# Maximum atomic spin moment and gap between filled and empty levels of point defects in crystals that contain hydrogen

The table below lists the maximum atomic spin moment and gap between filled and empty levels of 11 point defects in crystals that contain hydrogen, as calculated with HSE06@PBE in GPAW 26.7.0. The underlying structures are those obtained from an earlier relaxation with r2SCAN.

| crystal | crystal structure | defect | max. spin moment of an atom (μB) | gap between filled and empty levels (eV) |
|---|---|---|---|---|
| CsKHCl | P4mm | H vacancy, cell of 31 atoms | 0.012 | 0.881 |
| RbH | rock salt | H vacancy, cell of 31 atoms | 0.014 | 0.967 |
| SrHBr | P4/nmm | Br vacancy, cell of 23 atoms | 0.021 | 0.744 |
| KH | rock salt | H interstitial, cell of 33 atoms | 0.031 | 1.174 |
| Li4HN | I4_1/a | Si-doped, cell of 60 atoms | 0.184 | 1.021 |
| NaHF2 | R-3m | Pb-doped, cell of 32 atoms | 0.202 | 1.284 |
| Na2PHO4 | P2_1 | Cl-doped, cell of 32 atoms | 0.246 | 2.011 |
| LiH2N | I-4 | 25% C | 0.255 | 2.864 |
| LiHS | Pmc2_1 | P-doped, cell of 24 atoms | 0.289 | 1.557 |
| H4NF | P6_3mc | H vacancy (site 2 of 2), cell of 35 atoms | 0.343 | 4.314 |
| CaH2CClO3 | C2/m | Te-doped, cell of 32 atoms | 0.351 | 1.199 |

A larger gap between filled and empty levels is usually accompanied by a larger maximum atomic spin moment in this table. Not every crystal fits. Cl-doped Na2PHO4 has a larger gap between filled and empty levels than Te-doped CaH2CClO3 (2.011 eV against 1.199 eV), but a smaller maximum atomic spin moment (0.246 μB against 0.351 μB). The maximum atomic spin moment ranges from 0.012 μB for the H vacancy in CsKHCl to 0.351 μB for Te-doped CaH2CClO3.